Survey of defect formation energy and maximum gap near the Fermi level across point defects in crystals that contain tin

The table below gives the defect formation energy and maximum gap near the Fermi level of 10 point defects in crystals that contain tin, calculated with PBEsol in VASP.

```
crystal    crystal structure                                             defect  defect formation energy (eV)  max. gap near the Fermi level (eV)
Mg2SiSnN4               Ama2                Si-on-Sn antisite, cell of 32 atoms                        -2.487                                 0.8
TiPtSn          half-Heusler                Pt-on-Sn antisite, cell of 24 atoms                         2.514                                 0.3
K4SnTe4                P-43m                       Sn vacancy, cell of 35 atoms                         3.445                                 0.8
GeSn3O8                 Pmmm                   F interstitial, cell of 25 atoms                         1.065                                 0.9
Ge3Sn3N8                  Pm  Sn-on-Ge antisite (site 3 of 3), cell of 28 atoms                         0.751                                 0.7
SiGe2SnO8               Imm2         Ge vacancy (site 2 of 2), cell of 35 atoms                        11.173                                 1.9
HfSnO4                  Cmmm                Hf-on-Sn antisite, cell of 24 atoms                        -5.420                                 2.5
Si4SnC5                  R3m                   H interstitial, cell of 41 atoms                         1.740                                 0.7
SiSnC2                  P3m1                   H interstitial, cell of 33 atoms                         1.999                                 1.0
Zn2SnO4               spinel                       Zn vacancy, cell of 27 atoms                         5.649                                 0.4
```

In this table the maximum gap near the Fermi level and the defect formation energy vary without any obvious connection to one another. In terms of maximum gap near the Fermi level, the Hf-on-Sn antisite in HfSnO4 (2.5 eV) and the Pt-on-Sn antisite in TiPtSn (0.3 eV) mark the two ends of the range.

Energies are quoted for neutral defects and refer to atoms being exchanged with the pure elements.